The table below lists the Young's modulus, elastic constant C12, elastic constant C11 and formation energy of 13 crystals that contain aluminium, all calculated with r2SCAN in the unnamed code.

<table>
<tr><th>crystal</th><th>structure</th><th>Young's modulus (GPa)</th><th>C12 (GPa)</th><th>C11 (GPa)</th><th>formation energy (eV/atom)</th></tr>
<tr><td>Zn2AlCu5</td><td>I4/mmm</td><td>129</td><td>111.63</td><td>178.51</td><td>-0.15</td></tr>
<tr><td>AlGaAg2Se4</td><td>I-4</td><td>47</td><td>50.61</td><td>77.46</td><td>-0.64</td></tr>
<tr><td>AlInO3</td><td>R3c</td><td>273</td><td>163.85</td><td>399.64</td><td>-2.52</td></tr>
<tr><td>Al3Rh</td><td>Cu3Au type</td><td>162</td><td>116.30</td><td>225.74</td><td>-0.55</td></tr>
<tr><td>Al3CuIr</td><td>P3m1</td><td>214</td><td>93.54</td><td>251.31</td><td>-0.66</td></tr>
<tr><td>GaAlAs2</td><td>P-4m2</td><td>115</td><td>25.58</td><td>144.26</td><td>-0.54</td></tr>
<tr><td>ScAl2GaO6</td><td>R3</td><td>288</td><td>173.88</td><td>408.44</td><td>-3.10</td></tr>
<tr><td>Al5RhMo2</td><td>P4/mmm</td><td>188</td><td>160.22</td><td>230.41</td><td>-0.27</td></tr>
<tr><td>Al2RhMo</td><td>P4/mmm</td><td>258</td><td>82.47</td><td>349.73</td><td>-0.54</td></tr>
<tr><td>Sc2AlGaO6</td><td>R3</td><td>244</td><td>179.83</td><td>372.15</td><td>-3.20</td></tr>
<tr><td>Al5AsN4</td><td>I-4</td><td>245</td><td>95.70</td><td>268.81</td><td>-1.19</td></tr>
<tr><td>Nb3Al5</td><td>P4/mmm</td><td>178</td><td>154.02</td><td>190.80</td><td>-0.38</td></tr>
<tr><td>ScAlIn2O6</td><td>P-6m2</td><td>200</td><td>168.26</td><td>286.05</td><td>-2.64</td></tr>
</table>

Sc2AlGaO6 has the highest elastic constant C12 in the table at 179.83 GPa, and GaAlAs2 the lowest at 25.58 GPa. Crystals with a higher elastic constant C11 mostly have a higher elastic constant C12 as well, though not in every case.

Compare Al2RhMo and Nb3Al5: Al2RhMo has an elastic constant C11 of 349.73 GPa and Nb3Al5 one of 190.80 GPa, so Al2RhMo has the higher elastic constant C11. Its elastic constant C12 is lower, though: 82.47 GPa for Al2RhMo, 154.02 GPa for Nb3Al5. 4 of the crystals contain oxygen. Their elastic constant C12 averages 171.45 GPa, while the others come to 98.90 GPa.